# Point defects in crystals that contain arsenic: calculated outward shift of the neighbours, maximum shift of a host atom and defect formation energy

This entry collects outward shift of the neighbours, maximum shift of a host atom and defect formation energy for 9 point defects in crystals that contain arsenic. The values come from PBE calculations carried out in the unnamed code.

```
crystal        crystal structure                                                       defect  mean outward shift of neighbours (Å)  max. shift of a host atom (Å)  defect formation energy (eV)
Al5GaAs6                    Pmm2                   As vacancy (site 2 of 4), cell of 23 atoms                                 -0.22                           0.44                           3.7
Al4SbAs2P                  P-42m                                 As vacancy, cell of 63 atoms                                 -0.28                           0.46                           3.3
Ga2AsP                        C2                    P vacancy (site 1 of 3), cell of 35 atoms                                 -0.18                           0.32                           3.2
Al3In3Sb2AsP3               Pmm2          Al vacancy (next to 3 P and 1 Sb), cell of 47 atoms                                 -0.50                           2.20                           1.8
Pd3Pb2As                    R-3m                          Pb-on-Pd antisite, cell of 24 atoms                                  0.11                           0.23                           1.4
Al2BiAs                     P3m1  As-on-Al antisite (next to 1 As and 3 Bi), cell of 36 atoms                                  0.12                           0.20                           1.1
AgBiAsI                      R3m                                 As vacancy, cell of 27 atoms                                 -0.60                           1.02                           0.7
BaCuRuAs2                  I-4m2                                 Ru vacancy, cell of 24 atoms                                  0.04                           0.07                           0.3
In3Sb2As                    Imm2                          Sb-on-As antisite, cell of 30 atoms                                  0.14                           0.15                           0.2
```

The Al vacancy in Al3In3Sb2AsP3 has the largest maximum shift of a host atom in the table, at 2.20 Å, while the Ru vacancy in BaCuRuAs2 has the smallest, at 0.07 Å. There is a broad tendency for the outward shift of the neighbours to fall as the maximum shift of a host atom rises, with some exceptions. Compare the As-on-Al antisite in Al2BiAs and the Ru vacancy in BaCuRuAs2: the maximum shift of a host atom is larger for the As-on-Al antisite in Al2BiAs (0.20 Å as opposed to 0.07 Å), yet the outward shift of the neighbours of the As-on-Al antisite in Al2BiAs is larger, at 0.12 Å against 0.04 Å. The 3 crystals that contain phosphorus have a mean maximum shift of a host atom of 0.99 Å. For the remainder the mean is 0.35 Å.